# Films with (001) faces: band gap, electron affinity and ionisation energy

The table below lists the band gap, electron affinity and ionisation energy of 7 films with (001) faces, as calculated with HSE06@PBE in GPAW. All structures were first relaxed with PBE, and the calculations were then performed on them.

| crystal | crystal structure | film | band gap (eV) | electron affinity (eV) | ionisation energy (eV) |
|---|---|---|---|---|---|
| Y2HfO5(001) | Cmcm | 16.3 Å | 4.54 | 1.1 | 5.60 |
| CaMgH4(001) | P2_1/m | 12.0 Å | 3.86 | 1.6 | 5.48 |
| SrMoO4(001) | I4_1/a | 12.2 Å | 5.47 | 2.9 | 8.39 |
| ZnS2(001) | Pa-3 | 6.0 Å | 2.50 | 3.4 | 5.86 |
| ZnWO4(001) | P2/c | 5.0 Å | 5.74 | 3.4 | 9.10 |
| HfSnO4(001) | P2/c | 7.9 Å | 3.83 | 3.4 | 7.28 |
| GeO2(001) | P4_2/mnm | 8.7 Å | 2.05 | 6.4 | 8.47 |

In general, a higher ionisation energy goes together with a larger electron affinity. SrMoO4(001) and ZnS2(001) form an exception: with ionisation energy values of 8.39 eV and 5.86 eV, the electron affinity of SrMoO4(001) (2.9 eV) is smaller than that of ZnS2(001) (3.4 eV). SrMoO4(001) (ionisation energy 8.39 eV, electron affinity 2.9 eV) and GeO2(001) (ionisation energy 8.47 eV, electron affinity 6.4 eV) agree closely in the first property and differ clearly in the second.